### Calculated change in volume per atom and maximum atomic spin moment of point defects in crystals that contain silicon

We calculated the change in volume per atom and maximum atomic spin moment of 12 point defects in crystals that contain silicon with PBE in VASP and give the results in the table.

| crystal | crystal structure | defect | change in volume (%) | max. spin moment of an atom (μB) |
|---|---|---|---|---|
| MgSiN2 | R3m | O-doped, cell of 28 atoms | 2.12 | 0.19 |
| Mg4SiSnO8 | F-43m | 6.25% P | 5.89 | 0.34 |
| FeCo2Si | Heusler | In-doped, cell of 32 atoms | 2.63 | 2.83 |
| SiGe | R3m | 25% Mn, +2.4% biaxial strain in the (0001) plane | -0.96 | 3.13 |
| TiSi2O6 | C2 | 16.7% P | 12.98 | 0.35 |
| LaFeSi | P4/nmm | Mn-doped, cell of 24 atoms | 0.66 | 2.16 |
| Mg2SiGeN4 | Pc | O-doped, cell of 32 atoms | 1.29 | 0.28 |
| Ni3Si | Cu3Au type | 8.33% Co | -0.13 | 0.51 |
| SiO2 | C2/c | Al-doped, cell of 24 atoms | 4.27 | 0.18 |
| Si | diamond | N-doped, cell of 32 atoms | -4.11 | 0.05 |
| Si3GeSn2N8 | C2 | In-doped, cell of 28 atoms | 4.75 | 0.18 |
| Si3N4 | I-43d | 6.25% C | 1.21 | 0.35 |

Of the crystals in the table, TiSi2O6 with 16.7% P has the largest change in volume per atom, 12.98 %, and N-doped Si the smallest, -4.11 %. There is no clear connection here between the maximum atomic spin moment and the change in volume per atom. Averaged over the 3 crystals that contain oxygen, the change in volume per atom is 7.71 %. Over the rest it is 0.83 %.